Calculated Debye temperature, Young's modulus and minimum optical phonon frequency of crystals that contain silicon

The table lists the calculated Debye temperature, Young's modulus and minimum optical phonon frequency of 17 crystals that contain silicon. All values were obtained with MACE-MPA-0 in MACE 0.3.16.

| crystal | elastic Debye temperature (K) | Young's modulus (GPa) | min. optical phonon at Γ (cm⁻¹) |
|---|---|---|---|
| Mg3Si2GeSb6 (P31m) | 133.4 | 17.9 | 14.3 |
| Pt6SiGe2 (P-62m) | 193.5 | 92.9 | 36.5 |
| Si3Ge5C2 (R3m) | 351.7 | 87.9 | 40.7 |
| Ni6Pt2Si3Ge (P3m1) | 218.7 | 64.0 | 42.4 |
| Co3PdRuSi10 (Imm2) | 322.7 | 79.2 | 60.6 |
| BaSi3GeO9 (P-6c2) | 564.1 | 161.8 | 64.5 |
| Pt2SiGe (P4mm) | 283.3 | 158.8 | 75.0 |
| Co5Ni2Si2Ge2 (P3m1) | 405.9 | 161.4 | 76.9 |
| MgZnSiO4 (I2_12_12_1) | 499.4 | 112.9 | 91.2 |
| Ta2MoSi6 (I4/mmm) | 565.0 | 344.5 | 92.9 |
| HfSiSn2O8 (C2/m) | 566.1 | 262.2 | 100.7 |
| Cd2SiGeO6 (R3) | 442.0 | 146.2 | 108.0 |
| NbWSi2Ge2 (Amm2) | 516.1 | 320.5 | 128.1 |
| TiSi2SnO8 (Immm) | 806.3 | 338.2 | 128.3 |
| SiGeSn2O8 (Cmm2) | 657.2 | 291.1 | 145.0 |
| Co8Si7Ge (R3) | 631.1 | 321.2 | 156.1 |
| NbCrSiC (R3m) | 483.2 | 183.3 | 158.1 |

The highest minimum optical phonon frequency in the table is found for NbCrSiC, at 158.1 cm⁻¹, and the lowest for Mg3Si2GeSb6, at 14.3 cm⁻¹. The minimum optical phonon frequencies and Young's moduli in the table are broadly correlated: crystals with a higher minimum optical phonon frequency mostly show a higher Young's modulus. An exception to this trend is NbCrSiC: its minimum optical phonon frequency is higher than that of Ta2MoSi6 (158.1 cm⁻¹ vs 92.9 cm⁻¹), yet its Young's modulus is lower (183.3 GPa vs 344.5 GPa). A similar minimum optical phonon frequency does not imply a similar Young's modulus, as the comparison of Co8Si7Ge (156.1 cm⁻¹, 321.2 GPa) with NbCrSiC (158.1 cm⁻¹, 183.3 GPa) shows.